# Minimum direct gap and energy above the bulk in a set of sheets that contain tellurium

The following table gives calculated values for the minimum direct gap and energy above the bulk of 9 sheets that contain tellurium. All values come from PBE+D3(BJ) calculations performed in GPAW.

| crystal | form | minimum direct gap (eV) | energy above the bulk (J/m²) |
|---|---|---|---|
| Mo2TeSeS2 | single layer | 1.5 | 0.63 |
| Bi4TeSe5 | single layer | 1.3 | 0.41 |
| CrTeO6 | single layer | 1.2 | 0.30 |
| InBi2SbTe4S2 | single layer | 0.9 | 0.42 |
| CaAsTe3 | 2 layers | 0.8 | 0.31 |
| BiAsTeSe2 | 2 layers | 0.6 | 0.45 |
| ZnPTe3 | 2 layers | 0.4 | 0.37 |
| Sc2Sb2Te5Se | single layer | 0.3 | 0.43 |
| Sc3BiTe5Se | 2 layers | 0.3 | 0.54 |

No clear relation between the minimum direct gap and the energy above the bulk appears in this table.